The following table reports calculated densities of states near the Fermi level for 9 crystals that contain chromium, obtained with LDA in CP2K. All calculations were performed on structures that had previously been relaxed with r2SCAN. The mean atomic mass is determined by the composition and is therefore not an outcome of the calculations.

| crystal | structure | DOS within 0.2 eV of the Fermi level (states/eV per atom) | mean atomic mass (u) |
|---|---|---|---|
| Cr2AlGe | P6_3/mmc | 1.259 | 51 |
| Cr2AlSi | P6_3/mmc | 1.086 | 40 |
| Cr2N | P-31m | 1.033 | 39 |
| Cr2AlC | P6_3/mmc | 0.823 | 36 |
| Y3CrO6 | P-62m | 0.736 | 41 |
| CrAl | P4/nmm | 0.533 | 39 |
| Ti2CrN3 | P-3m1 | 0.503 | 32 |
| Ti2VCrC4 | C2/m | 0.473 | 31 |
| CrB4 | Pnnm | 0.089 | 19 |

The density of states near the Fermi level ranges from 0.089 states/eV per atom for CrB4 to 1.259 states/eV per atom for Cr2AlGe. For the majority of entries, a crystal whose density of states near the Fermi level is higher than that of another also has a higher mean atomic mass. This trend is not without exceptions. Cr2N has a higher density of states near the Fermi level than Y3CrO6 (1.033 states/eV per atom against 0.736 states/eV per atom), yet its mean atomic mass is lower (39 u against 41 u). The mean density of states near the Fermi level is 0.925 states/eV per atom among the 4 crystals that contain aluminium and 0.567 states/eV per atom among the remaining ones. Along the series Cr2AlC 0.823 states/eV per atom, Cr2AlSi 1.086 states/eV per atom, Cr2AlGe 1.259 states/eV per atom, in which a single element is replaced by the next member down its group, the density of states near the Fermi level increases at every step.